Overview of minimum optical phonon frequency, static permittivity, elastic constant C12 and transverse speed of sound in crystals of space group I-4

This table collects calculated minimum optical phonon frequency, static permittivity, elastic constant C12 and transverse speed of sound for 10 crystals of space group I-4, obtained with PBEsol in VASP 6.6.1.

| crystal | min. optical phonon at Γ (cm⁻¹) | static relative permittivity | C12 (GPa) | transverse speed of sound (km/s) |
|---|---|---|---|---|
| BPO4 | 222.9 | 4.87 | -38.8 | 4.7 |
| BeSO4 | 170.2 | 4.36 | -22.4 | 3.7 |
| BAsO4 | 203.3 | 5.75 | -12.0 | 3.4 |
| BSbO4 | 169.2 | 6.85 | -2.0 | 2.2 |
| HfSnS4 | 63.0 | 9.43 | 2.6 | 1.3 |
| BBiO4 | 160.4 | 12.64 | 7.4 | 1.4 |
| CaAl2Se4 | 77.3 | 11.17 | 17.1 | 2.0 |
| Na2CuPS4 | 56.1 | 13.82 | 30.8 | 1.9 |
| Al5AsP4 | 133.8 | 10.74 | 53.8 | 4.1 |
| Ge5SnN8 | 103.9 | 14.03 | 141.6 | 3.8 |

The highest static permittivity in the table belongs to Ge5SnN8 (14.03), the lowest to BeSO4 (4.36). Where the elastic constant C12 is higher, the static permittivity is usually higher too. Compare Al5AsP4 and BBiO4: the elastic constant C12 is 53.8 GPa for Al5AsP4 and 7.4 GPa for BBiO4, yet the static permittivity of Al5AsP4, 10.74, is lower than that of BBiO4, 12.64. Replacing one element by the next in its group raises the static permittivity at each step: BPO4 4.87, BAsO4 5.75, BSbO4 6.85, BBiO4 12.64. A mean static permittivity of 6.89 holds for the 5 crystals that contain oxygen, and a mean of 11.84 for all others.